## Table of energy above the bulk and band gap for sheets that contain molybdenum

The following table gives calculated values for 14 sheets that contain molybdenum: the energy above the bulk and band gap, obtained with r2SCAN+D3(BJ) in VASP.

```
crystal	form	energy above the bulk (J/m²)	band gap (eV)
W2MoSe3S3	single layer	0.4	1.8
W2Mo3Se7S3	single layer	0.4	1.7
Mo3TeSeS4	single layer	0.4	1.6
Mo2TeSe2S	single layer	0.4	1.5
WMo3Se7S	2 layers	0.5	1.3
Mo4Se5S3	2 layers	0.4	1.2
WMoSe2S2	5 layers	0.5	1.0
NbReMoS6	2 layers	0.5	0.8
WMoSeS3	3 layers	0.5	0.6
TaMo4Se10	2 layers	0.5	0.0
MoTeS	2 layers	0.6	0.0
TaWMo2S8	single layer	0.5	0.0
TaMo3Se8	2 layers	0.5	0.0
TaMoSe4	2 layers	0.5	0.0
```

There is a general trend in the table. When the energy above the bulk is higher, the band gap is in most cases smaller. An exception can be seen in WMo3Se7S and Mo4Se5S3. With an energy above the bulk of 0.5 J/m² against 0.4 J/m², WMo3Se7S has the higher energy above the bulk, and still its band gap is larger: 1.3 eV against 1.2 eV for Mo4Se5S3.